For this numerical experiment the density and lattice parameter a of 6 crystals of space group R3m that contain bismuth were calculated with rVV10, using Quantum ESPRESSO, and the results are collected in the following table. The mean atomic mass is included for comparison. It follows from the formula and is not an outcome of the calculations. The calculations leave open whether each crystal can be made in practice, and some of them exist only on paper.

| crystal | mean atomic mass (u) | density (g/cm³) | a (Å) |
|---|---|---|---|
| SnBiSbTe4 | 137.1 | 6.6 | 4.48 |
| GeBiSbTe4 | 130.5 | 6.5 | 4.39 |
| SnBiSbSe4 | 109.3 | 6.3 | 4.21 |
| GeBi2Se4 | 115.2 | 6.6 | 4.14 |
| SnBiSbS4 | 82.5 | 5.3 | 4.06 |
| SiPbBi2 | 163.3 | 7.8 | 3.99 |

In the present set, the density varies without any clear dependence on the lattice parameter a. Within the table, SnBiSbTe4 has the largest lattice parameter a, at 4.48 Å, while SiPbBi2 has the smallest, at 3.99 Å. In SnBiSbS4 4.06 Å, SnBiSbSe4 4.21 Å, SnBiSbTe4 4.48 Å, where only one element changes from one member of its group to the next, the lattice parameter a becomes larger step by step.